### Density of states near the Fermi level and mean nearest-neighbour distance of films that contain niobium

14 films that contain niobium with their density of states near the Fermi level and mean nearest-neighbour distance, calculated with PBEsol in Quantum ESPRESSO.

```
crystal           crystal structure                     film  DOS within 0.2 eV of the Fermi level (states/eV per atom)  mean nearest-neighbour distance (Å)
NbSi2C3(11-20)                 P3m1                    9.4 Å                                                       0.26                               1.8783
HfNbO4(100)                   I-4m2                    6.0 Å                                                       0.48                               1.9451
NbC(110)                zinc blende                    5.1 Å                                                       0.57                               2.0248
TiNbN2(11-20)                 P-6m2                    5.8 Å                                                       0.64                               2.0316
Nb4SbO5(110)                      –  10 Å, Sb at the surface                                                       0.54                               2.0435
ZrNb3C2N2(11-20)               P3m1                    6.1 Å                                                       0.53                               2.0875
Hf5NbN6(100)                   C2/m                    4.7 Å                                                       0.57                               2.1657
NbNi3(100)                   I4/mmm                    5.4 Å                                                       1.17                               2.4739
TiNbSiGe(100)                     –   7 Å, Nb at the surface                                                       0.72                               2.4813
Ti2NbAl3(10-10)               P-3m1                   11.7 Å                                                       0.83                               2.6497
NbW2Mo(010)                    Cmm2                    9.0 Å                                                       0.78                               2.6916
Nb2Mo3(001)                       –   8 Å, Nb at the surface                                                       1.10                               2.6924
NbGeSb(100)                  P4/nmm                    5.5 Å                                                       0.93                               2.7156
Nb3Cd2(001)                       –   8 Å, Cd at the surface                                                       0.91                               2.8610
```

Crystals with a larger mean nearest-neighbour distance mostly have a higher density of states near the Fermi level. An exception is NbW2Mo(010): its mean nearest-neighbour distance is larger than that of NbNi3(100) (2.6916 Å against 2.4739 Å), yet its density of states near the Fermi level is lower (0.78 states/eV per atom against 1.17 states/eV per atom).